### Table of formation energies: crystals that contain nitrogen

Below are formation energies for 9 crystals that contain nitrogen. The values come from rev-vdW-DF2 calculations run in Quantum ESPRESSO. The formula alone gives the mean atomic mass. It is not an output of the calculations.

| crystal | structure | formation energy (eV/atom) | mean atomic mass (u) |
|---|---|---|---|
| AlB5N6 | Pm | -1.17 | 13.8 |
| B6PN5 | R32 | -0.88 | 13.8 |
| Al3B5N8 | Pm | -0.98 | 15.4 |
| AlP2N3 | C2/m | -0.24 | 21.8 |
| Ga3B3PN5 | P3m1 | -0.44 | 28.6 |
| Ga3B3AsN5 | P3m1 | -0.45 | 32.2 |
| Al4B2As3N3 | P3m1 | -0.42 | 33.0 |
| Ga3B3SbN5 | P3m1 | -0.39 | 36.1 |
| InB3As2N2 | P3m1 | 0.69 | 40.6 |

Mostly, the mean atomic mass is higher in crystals whose formation energy is higher. The tendency does not always hold. For AlP2N3, the formation energy is higher than for Ga3B3AsN5 (-0.24 eV/atom against -0.45 eV/atom), and still its mean atomic mass is lower (21.8 u against 32.2 u). Only one element changes in the series Ga3B3PN5 -0.44 eV/atom, Ga3B3AsN5 -0.45 eV/atom, Ga3B3SbN5 -0.39 eV/atom. The formation energy does not move in one direction down the group. Of the crystals listed, 3 contain arsenic. For them the formation energy averages -0.06 eV/atom. The remaining crystals average -0.68 eV/atom. The formation energy ranges from -1.17 eV/atom for AlB5N6 to 0.69 eV/atom for InB3As2N2.